The rows hold 19 crystals that contain aluminium. Their densities of states near the Fermi level are calculated values, obtained with PBEsol in GPAW 26.7.0. Unlike the other values, mean atomic mass is taken directly from the formula.

| crystal | structure | mean atomic mass (u) | DOS within 0.2 eV of the Fermi level (states/eV per atom) |
|---|---|---|---|
| AlRhMo | Pmmm | 75.3 | 1.07 |
| Ti2TaAl6 | C222 | 48.7 | 1.07 |
| Nb3AlAgMo3 | Pmm2 | 87.7 | 1.05 |
| TiAl3Co3W | P-4m2 | 61.2 | 0.99 |
| Sc6AlHgC2 | P4/mmm | 52.1 | 0.73 |
| MgAl5 | C2/m | 26.5 | 0.37 |
| ZnAl | Cmmm | 46.2 | 0.37 |
| AlIn3Sb2N2 | Pmm2 | 80.4 | 0.35 |
| Al2NiPt | Pmn2_1 | 76.9 | 0.35 |
| AlNi | NiAs type | 42.8 | 0.33 |
| Al4Ni3Ag | Cmmm | 49.0 | 0.32 |
| AlCu | CsCl type | 45.3 | 0.32 |
| BaAl2AuGe | I4mm | 92.2 | 0.30 |
| AlGa3Sb2N2 | Pmm2 | 63.5 | 0.29 |
| YTiAl2O6 | R32 | 28.7 | 0.29 |
| SrAl2SnO6 | P4/mmm | 35.6 | 0.23 |
| AlCuAg2 | P3m1 | 76.6 | 0.20 |
| Al5CuWMo | P4/mmm | 59.8 | 0.12 |
| AlMoB3 | Cm | 31.1 | 0.07 |

Across these rows, mean atomic mass and density of states near the Fermi level vary without a clear pattern. The mean density of states near the Fermi level is 0.78 states/eV per atom for the 3 crystals that contain titanium, and 0.40 states/eV per atom for the rest.